Each of the 19 crystals of two elements in this table has its mean nearest-neighbour distance, density, density of states near the Fermi level and Fermi velocity given, calculated with AM05 in SIESTA 5.4.2.

```
crystal	structure	mean nearest-neighbour distance (Å)	density (g/cm³)	DOS within 0.2 eV of the Fermi level (states/eV per atom)	mean Fermi velocity (×10⁵ m/s)
Zn3Cd	I4/mmm	2.79	8.295	0.304	13.770
Zn3Ge	I4/mmm	2.77	7.452	0.289	13.738
SiGe	I-4m2	2.56	5.035	0.360	13.308
InAg3	I4/mmm	2.92	10.242	0.278	13.253
LiMg3	Fm-3m	3.03	1.551	0.310	10.382
CoSi2	fluorite	2.30	5.087	0.341	7.489
NbW	P4/mmm	2.67	13.614	0.635	7.445
LaSe	rock salt	3.03	6.497	0.601	6.904
LiSi	Immm	2.41	1.565	0.188	6.532
TaB	rock salt	2.28	13.479	0.181	6.378
CdTe	rock salt	3.01	7.284	0.415	5.670
Ta3Mo	P4/mmm	2.80	15.619	1.085	5.567
SrMg	CsCl type	3.58	2.636	0.818	4.955
VSi	Cmmm	2.47	5.214	0.725	4.352
TiAl	WC type	2.84	3.818	1.239	2.980
AlRh2	I4/mmm	2.53	9.613	1.177	2.936
Fe2Pt	P-3m1	2.58	13.139	1.138	2.706
TiAg	WC type	2.81	7.835	1.307	2.662
SrLa	Cmmm	3.74	4.501	1.595	2.490
```

The Fermi velocity ranges from 2.490 ×10⁵ m/s for SrLa up to 13.770 ×10⁵ m/s for Zn3Cd. Crystals with a higher density of states near the Fermi level mostly have a lower Fermi velocity.

SiGe and TaB go against this. SiGe has the higher density of states near the Fermi level, 0.360 states/eV per atom to 0.181 states/eV per atom, while its Fermi velocity of 13.308 ×10⁵ m/s is higher than the 6.378 ×10⁵ m/s of TaB. The same thing happens with LiMg3 and LiSi. The density of states near the Fermi level of LiMg3 is higher (0.310 states/eV per atom against 0.188 states/eV per atom), but its Fermi velocity, 10.382 ×10⁵ m/s, is higher than that of LiSi, which is 6.532 ×10⁵ m/s.